Calculations with HSE06 in the unnamed plane-wave code give the lattice parameter c and Debye temperature shown here. The set holds 8 crystals of space group P3m1 that contain nitrogen.

| crystal | c (Å) | elastic Debye temperature (K) |
|---|---|---|
| MgZrN2 | 5.431 | 570 |
| ZrZnN2 | 5.285 | 553 |
| AlWN2 | 5.764 | 530 |
| NbVN2 | 5.717 | 461 |
| MgHfN2 | 5.429 | 454 |
| ZrCdN2 | 5.709 | 427 |
| WMoN2 | 6.236 | 412 |
| ZrCuN2 | 5.167 | 383 |

In this table, lattice parameter c and Debye temperature show no clear relation. Of all the crystals here, MgZrN2 has the highest Debye temperature. Its value is 570 K. The lowest Debye temperature is that of ZrCuN2, 383 K.